Entries: 14 films with (100) faces. Columns: density of states near the Fermi level and work function, as calculated with revPBE in VASP. Relaxation was done separately, with PBE, ahead of these calculations.

```
crystal          crystal structure    film  DOS within 0.2 eV of the Fermi level (states/eV per atom)  work function (eV)
NiGe(100)                     Pnma  10.8 Å                                                       0.46                4.51
WAs2(100)                     C2/m  16.0 Å                                                       0.59                4.50
LaScTe(100)                 P4/nmm  11.1 Å                                                       1.13                2.93
CoIrSiGe(100)                 P2_1  13.9 Å                                                       0.70                4.43
NiSi(100)                     Pnma  13.0 Å                                                       0.45                4.76
CoPtGe2(100)                Pmn2_1   3.6 Å                                                       0.97                4.57
Sr2LaTaAs4(100)               C2/m   7.1 Å                                                       0.56                1.88
SrCoAgAs2(100)              P4/nmm   8.7 Å                                                       0.69                3.66
Cu3Sn(100)                    Pmmn   6.5 Å                                                       0.38                4.40
Pt2SiGe(100)                  Pmma   7.5 Å                                                       0.28                4.80
FeNi(100)                     C2/m  16.5 Å                                                       0.99                4.66
Nb2AsP(100)                   Imm2   8.5 Å                                                       0.71                4.48
TiTaSiGe(100)               Pmn2_1   5.2 Å                                                       0.90                4.29
ZnAuGe2(100)                Pmn2_1   8.0 Å                                                       0.34                4.45
```

The density of states near the Fermi level and the work function show no clear relation in this table. Mean work function: 3.63 eV for the 4 crystals that contain arsenic, 4.38 eV for the rest. The work function is largest for Pt2SiGe(100) and smallest for Sr2LaTaAs4(100), at 4.80 eV and 1.88 eV.